**Calculated density and volume per atom of crystals of two elements**

The table below lists the density and volume per atom of 12 crystals of two elements, which I calculated with SevenNet-0 in SevenNet. I have included the mean atomic mass, but it was not calculated in the same sense as the other columns. It comes from the formula alone.

| crystal | mean atomic mass (u) | density (g/cm³) | volume per atom (Å³) |
|---|---|---|---|
| CrSb2 (Pnnm) | 98.5 | 7.16 | 22.840 |
| WO3 (P6/mmm) | 58.0 | 6.13 | 15.698 |
| GaCu3 (Cu3Au type) | 65.1 | 8.63 | 12.529 |
| AlCo3 (P-3m1) | 50.9 | 7.19 | 11.763 |
| Al3Cu (R-3m) | 36.1 | 3.95 | 15.185 |
| Ta5Nb (P2/m) | 166.3 | 15.09 | 18.300 |
| Si3N4 (I-43d) | 20.0 | 3.42 | 9.733 |
| MgTe2 (Pa-3) | 93.2 | 5.14 | 30.078 |
| FeGe2 (I4/mcm) | 67.0 | 7.70 | 14.454 |
| CeZr (R-3m) | 115.7 | 7.64 | 25.126 |
| CoF2 (P4_2/mnm) | 32.3 | 4.42 | 12.134 |
| In2Cu (I4/mmm) | 97.7 | 7.83 | 20.715 |

If I compare two crystals from the table, the one with the higher density more often than not has the higher mean atomic mass. I would point to GaCu3 and CrSb2 as a case that goes against this. Although GaCu3 has the higher density (8.63 g/cm³, compared with 7.16 g/cm³), its mean atomic mass (65.1 u) is lower than that of CrSb2 (98.5 u). The heavier atoms of CrSb2 would suggest a higher density, but they occupy more room (22.840 Å³ per atom against 12.529 Å³ for GaCu3). That is what makes CrSb2 the less dense of the two.